# Maximum shift of a host atom and outward shift of the neighbours of calcium vacancies

In this exercise we look at 12 calcium vacancies. Their maximum shift of a host atom and outward shift of the neighbours were calculated with PBEsol, using VASP, and are listed in the table.

| crystal | crystal structure | defect | max. shift of a host atom (Å) | mean outward shift of neighbours (Å) |
|---|---|---|---|---|
| CaCu5 | P6/mmm | Ca vacancy, cell of 35 atoms | 0.24 | -0.05 |
| CaCO3 | R-3c | Ca vacancy, cell of 39 atoms | 0.19 | 0.15 |
| CaCN2 | R-3m | Ca vacancy, −0.5% biaxial strain in the (0001) plane, cell of 31 atoms | 0.25 | 0.24 |
| CaLi2 | cubic Laves | Ca vacancy, cell of 23 atoms | 0.22 | 0.01 |
| CaAg | Cmcm | Ca vacancy, cell of 23 atoms | 0.11 | 0.03 |
| Ca3SiO | Imma | Ca vacancy (11-fold site), cell of 29 atoms | 0.39 | 0.09 |
| CaPbF4 | R-3m | Ca vacancy, −1% biaxial strain in the (0001) plane, cell of 23 atoms | 0.48 | 0.42 |
| Ca2Pd3Ge | R-3m | Ca vacancy, cell of 23 atoms | 0.63 | -0.05 |
| CaRh2 | cubic Laves | Ca vacancy, cell of 23 atoms | 0.32 | -0.02 |
| Ca3P2O8 | R-3m | Ca vacancy (10-fold site), cell of 51 atoms | 0.44 | 0.10 |
| CaFe2As2 | I4/mmm | Ca vacancy, cell of 24 atoms | 0.04 | 0.00 |
| CaSb2 | Cmcm | Ca vacancy, cell of 29 atoms | 0.15 | -0.09 |

Of all the crystals listed, the Ca vacancy in Ca2Pd3Ge has the largest maximum shift of a host atom (0.63 Å) and the Ca vacancy in CaFe2As2 the smallest (0.04 Å). The maximum shift of a host atom and the outward shift of the neighbours show no clear relation in this table.